The table below gives the maximum zone-centre phonon frequency without LO shift, density and minimum optical phonon frequency of 7 crystals of four elements, calculated with PET-OMAD-S in UPET.

```
crystal     structure  max. phonon at Γ, no LO shift (cm⁻¹)  density (g/cm³)  min. optical phonon at Γ (cm⁻¹)
KLaAsCl           R3m                                173.80             3.86                            80.62
BaScIr6Si4     P6/mmm                                512.35            12.27                           -82.55
VZn2BAs4          I-4                                568.95             5.25                            61.19
GaBSbP3          P3m1                                631.65             4.25                            47.88
NaLiCo2O4        Pmm2                                639.38             4.63                           -71.57
Al2In2Sb3N        R3m                                701.24             5.23                          -157.77
Al3Ga3InN7         Cm                                745.54             5.19                            97.68
```

Of the crystals listed, Al3Ga3InN7 has the highest maximum zone-centre phonon frequency without LO shift, at 745.54 cm⁻¹, and KLaAsCl the lowest maximum zone-centre phonon frequency without LO shift, at 173.80 cm⁻¹. In this table the maximum zone-centre phonon frequency without LO shift and the density vary without any obvious connection to one another.

The phonon frequencies are tabulated with imaginary modes given a negative sign. A structure with one or more of these is not stable in this form.